# The elastic constant C33, elastic constant C44 and longitudinal speed of sound of crystals that contain tin

The table lists the elastic constant C33, elastic constant C44 and longitudinal speed of sound of 11 crystals that contain tin, calculated with PBEsol in VASP 6.6.1.

| crystal | C33 (GPa) | C44 (GPa) | longitudinal speed of sound (km/s) |
|---|---|---|---|
| SnS2 (I-42d) | 30 | 15.0 | 2.440 |
| MgSnN2 (R3m) | 230 | 43.9 | 6.212 |
| Si3Ge2Sn (P3m1) | 156 | 42.2 | 5.707 |
| CdSnSb2 (I-42d) | 59 | 24.1 | 3.422 |
| Sn4PbS5 (I4/mmm) | 151 | 17.2 | 4.222 |
| PdPtSn2 (P-3m1) | 240 | 64.3 | 4.068 |
| RbLaSn2O6 (P4/mmm) | 302 | 83.1 | 6.360 |
| SiSn (NiAs type) | 124 | 36.5 | 4.317 |
| TiSnS4 (I-4) | 37 | 14.3 | 2.970 |
| Cd2SnS3 (P-3m1) | 106 | 36.1 | 4.484 |
| AuPdSn (I4/mmm) | 228 | 17.5 | 3.640 |

In most cases, the elastic constant C44 is higher where the longitudinal speed of sound is higher. Cd2SnS3 departs from this trend: its longitudinal speed of sound of 4.484 km/s exceeds the 4.068 km/s of PdPtSn2, yet its elastic constant C44 of 36.1 GPa is lower than the 64.3 GPa of PdPtSn2.